Point defects in crystals that contain sulfur: calculated maximum gap near the Fermi level and outward shift of the neighbours

Below we give the maximum gap near the Fermi level and outward shift of the neighbours for 10 point defects in crystals that contain sulfur, as calculated with PBEsol in GPAW.

```
crystal    crystal structure                                                    defect  max. gap near the Fermi level (eV)  mean outward shift of neighbours (Å)
Na3TaS4                P-43m                               S vacancy, cell of 31 atoms                               1.756                                 0.280
LiGaS2                Pmn2_1       S vacancy (next to 1 Ga and 3 Li), cell of 31 atoms                               2.045                                -0.037
LiHS                  Pmc2_1                 S vacancy (site 2 of 2), cell of 23 atoms                               3.441                                -1.586
Ge4TeSeS2                  –                Ge-on-Se antisite, sheet, cell of 32 atoms                               0.512                                -0.121
Zn2SeS                    Cm                Zn vacancy (site 2 of 6), cell of 23 atoms                               1.460                                -0.167
GeS2                   I-42d                              Ge vacancy, cell of 29 atoms                               2.151                                -0.634
CdS              zinc blende                               S vacancy, cell of 31 atoms                               1.804                                -0.428
LiAlS2                   R3m                              Al vacancy, cell of 27 atoms                               1.260                                 0.014
Ga4Se3S                    –  Se-on-Ga antisite (site 4 of 4), sheet, cell of 32 atoms                               0.698                                 0.208
ZnS              zinc blende                               S vacancy, cell of 31 atoms                               2.281                                -0.333
```

Of all entries, the S vacancy in LiHS shows the largest maximum gap near the Fermi level, at 3.441 eV, while the Ge-on-Se antisite in Ge4TeSeS2 shows the smallest maximum gap near the Fermi level, at 0.512 eV. A larger maximum gap near the Fermi level mostly goes with a smaller outward shift of the neighbours in this set. Compared with the Ge-on-Se antisite in Ge4TeSeS2, the S vacancy in Na3TaS4 has a larger maximum gap near the Fermi level (1.756 eV against 0.512 eV), yet a larger outward shift of the neighbours (0.280 Å against -0.121 Å), contrary to the trend. We split the table into the 3 crystals that contain selenium and the others. Their mean maximum gap near the Fermi level is 0.890 eV and 2.105 eV, respectively.